I calculated minimum optical phonon frequency and formation energy for 11 crystals that contain titanium with MACE-MPA-0+D3(BJ), using MACE 0.3.16. The results are collected in the table below.

```
crystal              min. optical phonon at Γ (cm⁻¹)  formation energy (eV/atom)
Ti2SnPb3O9 (P4/mmm)                             -159                     -2.1990
MgTiO3 (C2/m)                                    125                     -3.1173
BaTi2PbO6 (Amm2)                                  34                     -2.9185
SrTiAl2O6 (R32)                                 -351                     -3.0252
Mg2TiSiO6 (Cm)                                   137                     -2.9531
Ba2SrTi3O9 (Pm)                                  -86                     -3.3422
NaTiCuN2 (P-4m2)                                 110                     -0.5815
TiSiO4 (Cmmm)                                    180                     -3.0260
HfTiSn2S8 (C2/m)                                  43                     -1.0094
SrTi2B2O7 (R32)                                   34                     -2.8109
Ba2SrTi3O9 (P3m1)                                101                     -3.3387
```

Comparing the formation energy with the minimum optical phonon frequency, I find no consistent pattern. Although the formation energy of SrTiAl2O6 (-3.0252 eV/atom) is close to that of TiSiO4 (-3.0260 eV/atom), their minimum optical phonon frequencies differ clearly, at -351 cm⁻¹ and 180 cm⁻¹. I find the highest formation energy for NaTiCuN2 (-0.5815 eV/atom) and the lowest for Ba2SrTi3O9 (Pm) (-3.3422 eV/atom).

I record imaginary phonon frequencies in the table with a negative sign. Such a frequency means that the structure, as given, is not stable.